# Computed values of band gap and effective hole mass for crystals that contain lanthanum

For 8 crystals that contain lanthanum, the table gives the band gap and effective hole mass as calculated with vdW-DF-cx in SIESTA 5.4.2. The crystal structures had been relaxed beforehand with PBE. The column of mean atomic mass follows from the chemical formula and was not calculated.

```
crystal            mean atomic mass (u)  band gap (eV)  hole mass (mₑ)
LaYTa2O8 (P2)                        60          3.858            2.29
La5Y3H8O8 (P-4m2)                    46          2.454            0.84
LaYAl2O6 (P4/mmm)                    38          3.064            1.34
La4Te3N2 (Pnnm)                     107          0.600            0.69
La2HfPbO6 (R-3)                      76          2.553            0.94
LaSc2GaO6 (R3)                       39          4.282            1.81
La4S3N2 (Pnnm)                       76          1.090            1.15
LaY7H8O8 (P4mm)                      37          1.957            0.63
```

The band gap ranges from 0.600 eV for La4Te3N2 to 4.282 eV for LaSc2GaO6. The band gap and the effective hole mass mostly rise together: crystals with a larger band gap usually show a larger effective hole mass. The tendency does not hold for La5Y3H8O8 and La4S3N2. Although La5Y3H8O8 has a larger band gap (2.454 eV, compared with 1.090 eV), its effective hole mass is smaller: 0.84 mₑ against 1.15 mₑ.